**Calculated work function and density of states near the Fermi level of films that contain aluminium**

The table below lists the work function and density of states near the Fermi level of 14 films that contain aluminium, as calculated with PBEsol in VASP.

| crystal | crystal structure | film | work function (eV) | DOS within 0.2 eV of the Fermi level (states/eV per atom) |
|---|---|---|---|---|
| Al2FeIr(110) | Heusler | 4.1 Å | 4.712 | 1.0 |
| Ti2Al3Co(010) | – | 12 Å, Co at the surface | 3.902 | 1.0 |
| HfAl(110) | – | 12 Å, Hf at the surface | 3.298 | 0.9 |
| TiAl2Ag(110) | P4/mmm | 6.1 Å | 4.281 | 0.9 |
| TaAlGa2(100) | I-4m2 | 3.8 Å | 4.117 | 0.6 |
| TiAl6Ni(010) | C2/m | 9.8 Å | 4.275 | 0.6 |
| Al4Ag3(11-20) | R3m | 5.8 Å | 4.231 | 0.5 |
| ZnAlPd4(100) | Pmn2_1 | 6.1 Å | 4.743 | 0.4 |
| Al2CuRh(110) | P4/mmm | 6.3 Å | 4.748 | 0.4 |
| Al9Rh2(001) | P2_1/c | 8.6 Å | 4.438 | 0.4 |
| Al2Cu(001) | – | 13 Å, Cu at the surface | 4.196 | 0.4 |
| Al2NiCu(110) | P4/mmm | 4.1 Å | 4.724 | 0.4 |
| AlAu2(001) | – | 9 Å, Au at the surface | 4.824 | 0.3 |
| AlIr(110) | CsCl type | 14.8 Å | 5.082 | 0.3 |

The table showed a tendency for the work function to be smaller in crystals where the density of states near the Fermi level was higher. Compared with Al2Cu(001), Al2FeIr(110) had a higher density of states near the Fermi level, 1.0 states/eV per atom against 0.4 states/eV per atom, and yet a larger work function, 4.712 eV against 4.196 eV, contrary to the tendency. No crystal in the table exceeded AlIr(110) in work function (5.082 eV), and none fell below HfAl(110) (3.298 eV).